The table lists density of states near the Fermi level and work function for 11 films that contain indium. I calculated all values with r2SCAN in GPAW. The structures were relaxed beforehand with PBE.

\begin{tabular}{lrrrr}
\hline
crystal & crystal structure & film & DOS within 0.2 eV of the Fermi level (states/eV per atom) & work function (eV) \\
\hline
Na3Y3InTl2Ag3(110) & – & 8 Å, Tl at the surface & 0.72 & 3.36 \\
NaYInAg(110) & – & 8 Å, In at the surface & 0.66 & 3.38 \\
NaIn2(10-11) & P6/mmm & 13.8 Å & 0.41 & 3.44 \\
InBi(100) & – & 10 Å, Bi at the surface & 0.32 & 4.06 \\
In2BiSb(100) & – & 10 Å, Sb at the surface & 0.29 & 4.18 \\
Ta2Al3In3(100) & – & 8 Å, In at the surface & 0.60 & 4.33 \\
InAgAu3(11-20) & P3m1 & 6.9 Å & 0.38 & 4.59 \\
InP(110) & rock salt & 9.8 Å & 0.47 & 4.74 \\
InSb2(001) & – & 7 Å, Sb at the surface & 0.71 & 4.74 \\
GaInP2(0001) & – & 13 Å, In at the surface & 0.53 & 4.98 \\
InSe(110) & rock salt & 4.2 Å & 0.44 & 5.09 \\
\hline
\end{tabular}

InSe(110) has the largest work function in the table, 5.09 eV. Na3Y3InTl2Ag3(110) has the smallest, 3.36 eV. The work function and the density of states near the Fermi level show no clear connection here.